This table contains 8 titanium vacancies. For each, the maximum atomic spin moment and gap between filled and empty levels were calculated with HSE06 in VASP 6.6.1. The structures used here come from a prior relaxation with PBEsol.

| crystal | crystal structure | defect | max. spin moment of an atom (μB) | gap between filled and empty levels (eV) |
|---|---|---|---|---|
| ZrTiO4 | Pmc2_1 | Ti vacancy, cell of 23 atoms | 0.9 | 2.03 |
| ZrHfTi2O8 | Pm | Ti vacancy (site 1 of 2), cell of 23 atoms | 0.9 | 1.99 |
| HfTiO4 | P2_12_12 | Ti vacancy, cell of 23 atoms | 0.7 | 0.47 |
| TiGeO4 | Cmmm | Ti vacancy, cell of 23 atoms | 0.7 | 0.17 |
| Li5TiP3 | C2/c | Ti vacancy, cell of 35 atoms | 0.5 | 0.00 |
| HfTi3O8 | Cmmm | Ti vacancy (site 2 of 2), cell of 23 atoms | 0.5 | 0.00 |
| Rb4TiSe4 | P-43m | Ti vacancy, cell of 35 atoms | 0.5 | 0.70 |
| TiO2 | P4_2/mnm | Ti vacancy, cell of 23 atoms | 0.4 | 0.00 |

The gap between filled and empty levels and the maximum atomic spin moment tend to rise together: where the gap between filled and empty levels is larger, the maximum atomic spin moment is mostly larger as well. Compared with the Ti vacancy in TiGeO4, the Ti vacancy in Rb4TiSe4 has a larger gap between filled and empty levels (0.70 eV against 0.17 eV) but a maximum atomic spin moment that is smaller (0.5 μB against 0.7 μB). This pair runs against the tendency.